This page collects maximum shift of a host atom and outward shift of the neighbours for 15 point defects in crystals that contain antimony. All values come from PBE+D3(BJ) calculations in VASP.

```
crystal       crystal structure                                                                         defect  max. shift of a host atom (Å)  mean outward shift of neighbours (Å)
Sc2Sb4Te3Se6                 Cm                                    Sc vacancy (next to 6 Se), cell of 29 atoms                           0.58                                 0.138
Sb6Te8Se                     Cm                              Se-on-Sb antisite (site 2 of 4), cell of 30 atoms                           0.36                                 0.027
Bi3SbTe5S                    Pm                                     Te vacancy (site 5 of 5), cell of 29 atoms                           0.36                                −0.149
Sb4Te5Se                   C2/m                                     Te vacancy (site 3 of 3), cell of 29 atoms                           0.27                                −0.186
Bi3Sb3Te4Se2               P3m1                                     Sb vacancy (site 1 of 3), cell of 35 atoms                           0.22                                 0.082
Al3SbAs2                   P3m1                                            Al-on-Sb antisite, cell of 24 atoms                           0.13                                −0.057
Sb4Te3Se3                  C2/m                              Se-on-Te antisite (6-fold site), cell of 30 atoms                           0.13                                −0.086
BiSbSe3                     R3m                                                   Sb vacancy, cell of 34 atoms                           0.12                                 0.042
Sb3AsTe3Se3                  Cm                    Te-on-Se antisite (next to 3 As and 3 Sb), cell of 30 atoms                           0.09                                 0.076
BiSb3Te4Se2                  Cm                              Bi-on-Sb antisite (site 2 of 3), cell of 30 atoms                           0.08                                 0.052
BiSbTe2Se                   R3m  Sb-on-Bi antisite, +2.4% biaxial strain in the (0001) plane, cell of 35 atoms                           0.08                                −0.048
BiSb3Te5Se                  R3m                              Se-on-Te antisite (site 2 of 5), cell of 30 atoms                           0.07                                −0.065
Sb6Te6Se2S                   Cm                                             S-on-Se antisite, cell of 30 atoms                           0.05                                −0.051
SbBrO                    P4/nmm                                                   Br vacancy, cell of 23 atoms                           0.05                                 0.008
Sb2TeSe2                   R-3m    Te-on-Sb antisite, +1% biaxial strain in the (0001) plane, cell of 35 atoms                           0.03                                 0.009
```

The maximum shift of a host atom does not follow the outward shift of the neighbours in any clear way here. The table places the Sc vacancy in Sc2Sb4Te3Se6 at one end of the outward shift of the neighbours range, with 0.138 Å, and the Te vacancy in Sb4Te5Se at the other, with −0.186 Å.